# Computed gap between filled and empty levels, change in volume per atom, maximum atomic spin moment and distance to the site's neighbours for point defects in crystals that contain magnesium

Here we look at 10 point defects in crystals that contain magnesium. For each one, r2SCAN calculations in VASP gave the gap between filled and empty levels, change in volume per atom, maximum atomic spin moment and distance to the site's neighbours shown in the table.

```json
[
  {"crystal": "MgO", "crystal structure": "rock salt", "defect": "Cu-doped, cell of 54 atoms", "gap between filled and empty levels (eV)": 0.00, "change in volume (%)": 0.1, "max. spin moment of an atom (μB)": 0.640, "mean distance to neighbours (Å)": 2.126},
  {"crystal": "KMgF3", "crystal structure": "cubic perovskite", "defect": "12.5% Cu", "gap between filled and empty levels (eV)": 0.00, "change in volume (%)": 0.6, "max. spin moment of an atom (μB)": 0.796, "mean distance to neighbours (Å)": 2.013},
  {"crystal": "Y4MgZnS8", "crystal structure": "F-43m", "defect": "12.5% P", "gap between filled and empty levels (eV)": 0.00, "change in volume (%)": 0.9, "max. spin moment of an atom (μB)": 0.329, "mean distance to neighbours (Å)": 2.346},
  {"crystal": "MgZnO2", "crystal structure": "R3m", "defect": "Ag-doped, cell of 32 atoms", "gap between filled and empty levels (eV)": 0.00, "change in volume (%)": 1.9, "max. spin moment of an atom (μB)": 0.305, "mean distance to neighbours (Å)": 2.187},
  {"crystal": "Mg3SeS2", "crystal structure": "P3m1", "defect": "P-doped, cell of 24 atoms", "gap between filled and empty levels (eV)": 0.00, "change in volume (%)": 1.1, "max. spin moment of an atom (μB)": 0.320, "mean distance to neighbours (Å)": 2.540},
  {"crystal": "MgMoO4", "crystal structure": "P2/c", "defect": "In-doped, cell of 24 atoms", "gap between filled and empty levels (eV)": 0.12, "change in volume (%)": 2.8, "max. spin moment of an atom (μB)": 0.545, "mean distance to neighbours (Å)": 2.157},
  {"crystal": "MgCd3O4", "crystal structure": "Amm2", "defect": "Ag-doped, cell of 32 atoms", "gap between filled and empty levels (eV)": 0.42, "change in volume (%)": 0.8, "max. spin moment of an atom (μB)": 0.333, "mean distance to neighbours (Å)": 2.237},
  {"crystal": "Mg2V2O7", "crystal structure": "P-1", "defect": "7.14% As", "gap between filled and empty levels (eV)": 0.59, "change in volume (%)": 9.4, "max. spin moment of an atom (μB)": 0.892, "mean distance to neighbours (Å)": 1.906},
  {"crystal": "NaMgBO3", "crystal structure": "C2/c", "defect": "25% Ge", "gap between filled and empty levels (eV)": 1.03, "change in volume (%)": 8.7, "max. spin moment of an atom (μB)": 0.261, "mean distance to neighbours (Å)": 1.750},
  {"crystal": "MgF2", "crystal structure": "P3_121", "defect": "5.56% O", "gap between filled and empty levels (eV)": 2.14, "change in volume (%)": 1.1, "max. spin moment of an atom (μB)": 0.748, "mean distance to neighbours (Å)": 1.954}
]
```

Crystals with a larger distance to the site's neighbours mostly have a smaller gap between filled and empty levels. An exception is Ag-doped MgCd3O4: its distance to the site's neighbours is larger than that of KMgF3 with 12.5% Cu (2.237 Å against 2.013 Å), yet its gap between filled and empty levels is larger (0.42 eV against 0.00 eV).